**Computed volume per atom, maximum zone-centre phonon frequency without LO shift, minimum optical phonon frequency and minimum direct gap of crystals of space group Cmcm**

Using the unnamed code and PBEsol, we determined the volume per atom, maximum zone-centre phonon frequency without LO shift, minimum optical phonon frequency and minimum direct gap of 10 crystals of space group Cmcm. The table summarizes these results.

| crystal | volume per atom (Å³) | max. phonon at Γ, no LO shift (cm⁻¹) | min. optical phonon at Γ (cm⁻¹) | minimum direct gap (eV) |
|---|---|---|---|---|
| SrO2 | 17.02 | 898.5 | 105.2 | 2.952 |
| MgSiO3 | 8.18 | 802.9 | 207.5 | 4.950 |
| Ti3N2O3 | 11.28 | 727.4 | 128.0 | 1.589 |
| MgGeO3 | 9.18 | 725.4 | 121.3 | 2.791 |
| BaMgSO | 19.84 | 662.0 | 56.5 | 2.502 |
| Si | 21.57 | 528.3 | 54.8 | 0.485 |
| ThNaCuS3 | 21.92 | 318.0 | 43.7 | 1.867 |
| InCl | 27.58 | 131.7 | 24.2 | 1.047 |
| InBr | 30.27 | 99.7 | 23.1 | 0.953 |
| InI | 34.62 | 88.1 | 23.6 | 0.949 |

Among these crystals, the minimum optical phonon frequency was highest for MgSiO3, with 207.5 cm⁻¹, and lowest for InBr, with 23.1 cm⁻¹. Crystals with a larger volume per atom mostly showed a lower minimum optical phonon frequency. The comparison of Ti3N2O3 with MgGeO3 ran counter to this: a volume per atom of 11.28 Å³ against 9.18 Å³ came with a minimum optical phonon frequency of 128.0 cm⁻¹ against 121.3 cm⁻¹, so the minimum optical phonon frequency of Ti3N2O3 was higher. In the series InCl 24.2 cm⁻¹, InBr 23.1 cm⁻¹, InI 23.6 cm⁻¹, where only one element changed down its group, the minimum optical phonon frequency rose at some steps and fell at others. The mean minimum optical phonon frequency was 123.7 cm⁻¹ among the 5 crystals that contain oxygen and 33.9 cm⁻¹ among the others.